The table below lists the volume per atom and density of 7 crystals of three elements, all calculated with PBEsol in SIESTA.

```json
[
  {"crystal": "ZnCuO2", "structure": "R3m", "volume per atom (Å³)": 11.460, "density (g/cm³)": 5.8},
  {"crystal": "LiAlCu2", "structure": "Heusler", "volume per atom (Å³)": 12.238, "density (g/cm³)": 5.5},
  {"crystal": "TiTa5Ru6", "structure": "P2/m", "volume per atom (Å³)": 15.312, "density (g/cm³)": 14.1},
  {"crystal": "MgNiSb", "structure": "half-Heusler", "volume per atom (Å³)": 18.342, "density (g/cm³)": 6.2},
  {"crystal": "Mg2SeS", "structure": "C2/c", "volume per atom (Å³)": 19.163, "density (g/cm³)": 3.5},
  {"crystal": "Li2AgBi", "structure": "F-43m", "volume per atom (Å³)": 19.341, "density (g/cm³)": 7.1},
  {"crystal": "NbCu3Se4", "structure": "P-43m", "volume per atom (Å³)": 22.305, "density (g/cm³)": 5.6}
]
```

The density spans the range from 3.5 g/cm³ for Mg2SeS to 14.1 g/cm³ for TiTa5Ru6. Knowing the volume per atom of a crystal in this table tells you little about its density. A useful rule: divide the mean atomic mass by the volume per atom to get the density. With u and Å³ as units, multiply by 1.6605 to obtain g/cm³.